Values of net spin moments per atom calculated for crystals that contain niobium

Calculations with PBEsol, carried out in SIESTA 5.4.2, provided the net spin moments per atom of the 19 crystals that contain niobium given in the table. The geometries were not relaxed in these calculations but had been optimized earlier with PBE. Unlike the other columns, the mean atomic mass is not obtained from the calculations but from the formula of each crystal.

```
crystal	net moment per atom (μB)	mean atomic mass (u)
Ti2TaNbO8 (C222)	0.12	41.5
NbCo6Mo (P4/mmm)	0.04	67.8
Nb3Mn8Al (P3m1)	0.08	62.1
Nb3Co3Ni5 (Cm)	0.00	68.1
HfTiNbO6 (Imm2)	0.02	46.1
NbVMo2O10 (P4mm)	0.02	35.4
TiNbV2O8 (C2/m)	0.25	30.9
NbCrO4 (Cmcm)	0.50	34.8
NbCr2RuN2 (P4mm)	0.08	54.3
NbVO4 (I-4m2)	0.31	34.6
NbRuPb2O6 (P4/mmm)	0.11	70.4
ZrTiNbO6 (P3m1)	0.11	36.4
Zr2TiNbO8 (P-4m2)	0.03	37.6
NbRuPb2O6 (P4/mcc)	0.08	70.4
Nb3Co8 (C2/m)	0.52	68.2
NbVO4 (P-4m2)	0.33	34.6
NbRuPb2O6 (P4/mbm)	0.09	70.4
NbCo2 (cubic Laves)	0.00	70.3
NbMnAs2 (P-3m1)	0.78	74.4
```

For the crystals in the table, the net spin moment per atom gives no clear indication of the mean atomic mass. No conclusion about the synthesis of all of these crystals can be drawn from calculations of this type, and some of them have been described only on paper.